## Films that contain gallium: ionisation energy and band gap

The table below gives calculated ionisation energy and band gap for 20 films that contain gallium, obtained with LDA as implemented in GPAW. Before these calculations, all geometries had been optimised using PBE.

| crystal | crystal structure | film | ionisation energy (eV) | band gap (eV) |
|---|---|---|---|---|
| GaSb(110) | zinc blende | 4.4 Å | 5.07 | 0.86 |
| Ga4In2AsP4N(100) | – | 8 Å, N at the surface | 5.34 | 0.92 |
| AlGaO3(11-20) | R3c | 9.9 Å | 7.42 | 2.07 |
| GaInSb2(11-20) | R3m | 11.4 Å | 4.61 | 0.42 |
| AlGaSbP(11-20) | R3m | 4.1 Å | 5.62 | 1.64 |
| GaInAsN(11-20) | P3m1 | 5.6 Å | 4.99 | 0.23 |
| GaCuS2(110) | I-42d | 3.8 Å | 5.86 | 2.07 |
| GaInAsP(11-20) | R3m | 6.2 Å | 5.30 | 0.54 |
| GaInSbP(11-20) | R3m | 4.3 Å | 5.30 | 1.52 |
| Ga2SbP(100) | Pmn2_1 | 8.3 Å | 5.20 | 1.24 |
| GaAlN2(11-20) | P3m1 | 6.3 Å | 6.18 | 2.17 |
| Al2GaP3(100) | I-4m2 | 3.9 Å | 6.08 | 2.14 |
| Li2AlGaO4(010) | C2/m | 7.2 Å | 6.14 | 2.49 |
| Al2Ga3As3P2(100) | Imm2 | 4.0 Å | 5.62 | 1.88 |
| Al4GaAsP4(010) | Cm | 3.9 Å | 6.04 | 2.05 |
| GaAlP2(11-20) | P3m1 | 3.9 Å | 6.06 | 2.00 |
| CaGa2Sb2(11-20) | R-3m | 8.7 Å | 4.10 | 0.15 |
| GaP(10-10) | wurtzite | 6.7 Å | 5.51 | 1.54 |
| AlGaSbAs(11-20) | P3m1 | 8.5 Å | 5.29 | 1.05 |
| Ga2O3(0001) | R-3c | 6.8 Å | 7.46 | 2.82 |

Ga2O3(0001) has the highest ionisation energy of all entries, at 7.46 eV. At the other end is CaGa2Sb2(11-20), with 4.10 eV. There is a broad tendency for a higher ionisation energy to go with a larger band gap. The trend does not hold for GaInAsP(11-20) and Ga2SbP(100). Although GaInAsP(11-20) has the higher ionisation energy of the two (5.30 eV versus 5.20 eV), its band gap of 0.54 eV is smaller than that of Ga2SbP(100) (1.24 eV). A further case is AlGaO3(11-20), whose ionisation energy (7.42 eV) is higher than that of Li2AlGaO4(010) (6.14 eV) but whose band gap (2.07 eV) is smaller than that of Li2AlGaO4(010) (2.49 eV). The mean ionisation energy is 7.01 eV for the 3 crystals that contain oxygen and 5.42 eV for those that do not.